# Table of density and volume per atom, crystals that contain ruthenium

Calculated values (PBEsol, VASP 6.6.1) of the density and volume per atom are tabulated for 8 crystals that contain ruthenium. The mean atomic mass requires no calculation beyond the formula.

| crystal | structure | density (g/cm³) | volume per atom (Å³) | mean atomic mass (u) |
|---|---|---|---|---|
| LaPdRuSn2 | I-4m2 | 8.87 | 21.9 | 116.8 |
| Ti2Al3NiRu4 | P4mm | 7.95 | 13.4 | 64.0 |
| Ni2Ru5Si2Ge2 | P3m1 | 9.33 | 13.3 | 74.9 |
| Co3RuSi8 | C2/m | 5.32 | 13.1 | 41.9 |
| ScRuBi2O6 | R3 | 8.61 | 12.7 | 66.0 |
| MnRu3 | P6_3/mmc | 11.77 | 12.6 | 89.5 |
| TiRuWMoO8 | Pm | 7.17 | 10.7 | 46.4 |
| RuO2 | fluorite | 8.13 | 9.1 | 44.4 |

As a rule, the density rises with the mean atomic mass in this table. Against the tendency, the density of LaPdRuSn2 is lower than that of Ni2Ru5Si2Ge2 (8.87 g/cm³ against 9.33 g/cm³), although LaPdRuSn2 has the higher mean atomic mass (116.8 u against 74.9 u). Density is the mean atomic mass divided by the volume per atom. For LaPdRuSn2 the volume per atom is 21.9 Å³, against 13.3 Å³ for Ni2Ru5Si2Ge2, which is why LaPdRuSn2 is the less dense of the two in spite of its heavier atoms. The density ranges from 5.32 g/cm³ for Co3RuSi8 to 11.77 g/cm³ for MnRu3.